Maximum atomic spin moment and distance to the site's neighbours for a set of point defects in crystals that contain oxygen

We calculated the maximum atomic spin moment and distance to the site's neighbours of 11 point defects in crystals that contain oxygen. The method was PBEsol, and the program was VASP 6.6.1.

```
crystal     crystal structure                                                             defect  max. spin moment of an atom (μB)  mean distance to neighbours (Å)
HfTi2NbO8                Cmm2                                          N-doped, cell of 24 atoms                              0.00                           1.9652
Li2ZrTeO6                  R3                                         Nb-doped, cell of 40 atoms                              0.13                           1.9811
NaNO3                    R-3c                                                           12.5% Si                              0.20                           1.5734
Al2SiO5                  Pnma                                          P-doped, cell of 32 atoms                              0.35                           2.1056
Na3In2CoO6               C2/m                                                            5.56% N                              0.44                           1.8344
Ba2ZrSnO6              P4/mmm                                                            8.33% N                              0.49                           2.1019
Cd3TeO6                P2_1/c                                                            4.17% N                              0.49                           2.0105
ScGaO3                   C2/m                                                            5.56% N                              0.53                           2.0322
Al4Bi2O9                 Pbam                                          N-doped, cell of 30 atoms                              0.54                           1.8373
NaCdO2                   R-3m                                                             25% Mn                              2.27                           1.9156
MgZnO2                 Pmn2_1  Fe-doped, +1% biaxial strain in the (001) plane, cell of 32 atoms                              3.53                           1.9906
```

The distance to the site's neighbours does not follow the maximum atomic spin moment in any clear way here. The distance to the site's neighbours averages 1.7745 Å over the 3 crystals that contain sodium. Over the other crystals it averages 2.0030 Å.